Comparing change in volume per atom, gap between filled and empty levels and distance to the site's neighbours across tin-doped crystals

The following table covers 7 tin-doped crystals. It shows their calculated change in volume per atom, gap between filled and empty levels and distance to the site's neighbours, obtained with PBE in the unnamed plane-wave code.

```
crystal	crystal structure	defect	change in volume (%)	gap between filled and empty levels (eV)	mean distance to neighbours (Å)
MgZnO2	P3m1	Sn-doped, cell of 48 atoms	2.1	0.6	2.27
Al4Ga4Sb5As3	Cm	Sn-doped, cell of 32 atoms	1.8	0.0	2.81
MgZn3O4	Cm	Sn-doped, cell of 32 atoms	3.2	0.4	2.22
LaYAl2O6	R32	Sn-doped, cell of 40 atoms	4.5	0.2	2.16
Sc2Si2O7	C2/m	Sn-doped, cell of 55 atoms	1.0	0.3	2.27
GaInP2	Pmn2_1	Sn-doped, −2.25% biaxial strain in the (001) plane, cell of 32 atoms	1.7	0.0	2.57
Sr3As2O8	R-3m	Sn-doped, cell of 26 atoms	3.2	0.0	1.95
```

Put the gap between filled and empty levels column next to the distance to the site's neighbours column and no pattern appears. In this set there is no clear link between them.